This table gives the work function and density of states near the Fermi level for 10 films with (100) faces. The values come from calculations with r2SCAN, done in VASP. The geometry of each crystal was relaxed beforehand, using PBEsol.

```
crystal        crystal structure                     film  work function (eV)  DOS within 0.2 eV of the Fermi level (states/eV per atom)
Zr5C2N3(100)                C2/m                   14.6 Å                 2.4                                                        0.2
ZrHf2Si3(100)                  –  10 Å, Zr at the surface                 2.5                                                        0.5
HfSi(100)                      –  14 Å, Hf at the surface                 2.6                                                        0.4
LiMnAs(100)               P4/nmm                    3.8 Å                 3.4                                                        0.4
TaNbC2(100)                 C2/m                   11.1 Å                 3.5                                                        0.3
FeNi(100)                   Pmmn                    7.5 Å                 4.1                                                        0.7
TiPt(100)                   Pmma                    6.9 Å                 4.1                                                        1.1
TaVN2(100)                  Imm2                    5.7 Å                 4.4                                                        0.7
YCuAsP(100)               P4/nmm                    5.7 Å                 4.4                                                        0.5
Al2CoNi(100)                Pmma                    4.0 Å                 4.8                                                        0.7
```

As a tendency, the density of states near the Fermi level is higher in crystals whose work function is larger. This does not hold for every pair. TaNbC2(100) does not fit the pattern when set beside ZrHf2Si3(100). Its work function is larger (3.5 eV against 2.5 eV). Its density of states near the Fermi level is lower (0.3 states/eV per atom against 0.5 states/eV per atom).